**Comparing lattice parameter a and elastic constant C13 across crystals of space group P-4m2 that contain ruthenium**

This table lists the lattice parameter a and elastic constant C13 of 15 crystals of space group P-4m2 that contain ruthenium. The values were calculated with PET-OMat-S in UPET.

```
crystal      a (Å)  C13 (GPa)
FeCo3Ni3Ru   3.583     146.65
MnCo2Ni4Ru   3.594     139.86
Co2Ni3Ru3    3.611     159.09
Co3Ni3Ru2    3.616     139.76
NiPd2RuGe2   3.717     143.07
FeNi3PtRu3   3.728     164.63
Nb2Co3Ru3    3.787     189.16
HfVRu2O8     3.873     124.76
Sc2Fe3Ru3C2  3.972      77.01
Lu2FeRuSi2   4.068      71.77
Y2FeRuSi2    4.105      61.27
Sc2Pd3Ru3C2  4.113     130.12
Ce2FeRuSi2   4.132      42.74
La2FeRuSi2   4.161      30.59
La2CuRuSb4   4.442      52.56
```

When the elastic constant C13 is higher, the lattice parameter a is usually smaller. One exception can be seen when Nb2Co3Ru3 is compared with MnCo2Ni4Ru. Nb2Co3Ru3 has the higher elastic constant C13, 189.16 GPa against 139.86 GPa. But its lattice parameter a is larger, 3.787 Å against 3.594 Å. The lattice parameter a ranges from 3.583 Å for FeCo3Ni3Ru to 4.442 Å for La2CuRuSb4.

The calculations say nothing about whether a crystal can be made. Some of the crystals in this list are only on paper.